Calculated density and maximum zone-centre phonon frequency without LO shift of crystals that contain hydrogen

SevenNet calculations at the SevenNet-l3i5+D3(BJ) level were carried out for 20 crystals that contain hydrogen, and the resulting density and maximum zone-centre phonon frequency without LO shift are tabulated below. Unlike the other values, the mean atomic mass follows from the chemical formula.

```
crystal,density (g/cm³),"max. phonon at Γ, no LO shift (cm⁻¹)",mean atomic mass (u)
RbGaH8N4 (P4/n),2.533,3477.93,15.66
LiLaH2F2 (R3m),4.162,1295.29,30.98
BaGaBH2O3 (P6_3/m),4.534,1571.87,33.48
Na2InH4O4F (P4/nmm),2.766,3384.12,20.65
CaHBr (P4/nmm),3.493,1171.50,40.33
KPH2SeO3 (Cm),2.781,2502.60,24.88
Li3AgH4 (R-3m),3.220,1187.82,16.59
Rb2CaH2Cl2 (P4/mmm),2.343,979.24,40.56
MgZnH4O4 (C2/m),3.259,3720.39,15.77
NaLiH2S2 (Pm),1.646,2607.16,16.01
Cs2CaH2Cl2 (P4/mmm),2.792,739.72,54.12
CeCuSnH (P-3m1),7.741,1077.68,80.85
K2CaH2Cl2 (P4/mmm),1.714,1206.63,27.31
CeCuSiH (P-3m1),6.494,1290.13,58.19
CuH12C4N20F2 (P4nc),2.066,3433.72,11.33
Na2CaH2Cl2 (P4/mmm),1.607,1670.73,22.71
NaAgHI (P4mm),4.574,592.70,64.69
H8Se3C16 (P2_12_12_1),2.422,3129.74,16.19
InAgH4O4 (P2/m),4.761,3729.18,29.07
LiNbSbHO6 (R3),5.393,1262.64,31.86
```

- The mean atomic mass is mostly lower where the maximum zone-centre phonon frequency without LO shift is higher.
- Against this trend, the mean atomic mass of InAgH4O4 (29.07 u) is higher than that of NaLiH2S2 (16.01 u), even though the maximum zone-centre phonon frequency without LO shift of InAgH4O4 (3729.18 cm⁻¹) is higher than that of NaLiH2S2 (2607.16 cm⁻¹).
- The tendency is likewise not followed by BaGaBH2O3 and Li3AgH4. The higher maximum zone-centre phonon frequency without LO shift is found for BaGaBH2O3 (1571.87 cm⁻¹, compared with 1187.82 cm⁻¹ for Li3AgH4), while the mean atomic mass of BaGaBH2O3, 33.48 u, is higher than that of Li3AgH4, 16.59 u.